Each row of the table is one of 6 point defects in crystals that contain yttrium, with its change in volume per atom and distance to the site's neighbours as obtained from rSCAN calculations in VASP 6.6.1.

```
crystal	crystal structure	defect	change in volume (%)	mean distance to neighbours (Å)
Y2Sc3N5	I4/mmm	20% O	-0.9	2.3136
LaY	P3m1	12.5% K	2.1	3.7693
YSb	rock salt	La-doped, cell of 32 atoms	1.1	3.1762
Y2Sc2InN5	I4/mmm	20% C	2.2	2.3642
LiYZrHf	P3m1	25% Ta	-2.1	3.1524
YSc3In3N7	R3m	14.3% O	3.4	2.5625
```

There is no clear connection here between the distance to the site's neighbours and the change in volume per atom. If only the 3 crystals that contain scandium are considered, the mean distance to the site's neighbours is 2.4134 Å. The remaining crystals give a mean of 3.3660 Å. Of the crystals in the table, LaY with 12.5% K has the largest distance to the site's neighbours, at 3.7693 Å, and Y2Sc3N5 with 20% O has the smallest, at 2.3136 Å.